Calculated maximum gap near the Fermi level and maximum atomic spin moment for point defects in crystals that contain oxygen

We calculated maximum gap near the Fermi level and maximum atomic spin moment for 12 point defects in crystals that contain oxygen with WC, running SIESTA 5.4.2. The values follow. Structures come from an earlier relaxation with PBE.

\begin{tabular}{lrrrr}
\hline
crystal & crystal structure & defect & max. gap near the Fermi level (eV) & max. spin moment of an atom (μB) \\
\hline
TaFeO4 & P2\_1/c & O interstitial, cell of 37 atoms & 0.64 & 3.9 \\
Ti2CoNiO6 & R3 & Fe-doped, cell of 40 atoms & 0.61 & 3.8 \\
BiFeO3 & R3c & O vacancy, cell of 29 atoms & 0.41 & 3.7 \\
Mn3Cd2O8 & P6\_3mc & O vacancy (next to 1 Cd and 3 Mn), cell of 25 atoms & 0.52 & 2.8 \\
Sr2LaFeO6 & R-3 & Ba-doped, cell of 30 atoms & 0.64 & 2.4 \\
ZrTiO4 & P2\_1 & V-doped, cell of 24 atoms & 1.65 & 1.0 \\
ZrHfO4 & Pban & Zr vacancy, cell of 23 atoms & 3.11 & 0.7 \\
LaClO & P4/nmm & S-doped, cell of 24 atoms & 3.13 & 0.6 \\
Al2O3 & C2/m & Zr-doped, cell of 30 atoms & 3.55 & 0.6 \\
BaSr2P2O8 & R-3m & Sr vacancy, cell of 25 atoms & 5.08 & 0.3 \\
Li3PO4 & Pmn2\_1 & Sn-doped, cell of 32 atoms & 4.23 & 0.2 \\
La2O3 & P-3m1 & Ba-doped, cell of 30 atoms & 3.82 & 0.1 \\
\hline
\end{tabular}

As a rule, though not in every case, the crystals with a larger maximum gap near the Fermi level have a smaller maximum atomic spin moment. An exception is the O interstitial in TaFeO4. Its maximum gap near the Fermi level, 0.64 eV, is larger than that of the O vacancy in Mn3Cd2O8, 0.52 eV, but its maximum atomic spin moment, 3.9 μB, is larger than the 2.8 μB of the O vacancy in Mn3Cd2O8.

The 3 crystals that contain iron have a mean maximum atomic spin moment of 3.3 μB, the others one of 1.1 μB. The O interstitial in TaFeO4 has the largest maximum atomic spin moment in the table, 3.9 μB. The smallest belongs to Ba-doped La2O3, with 0.1 μB.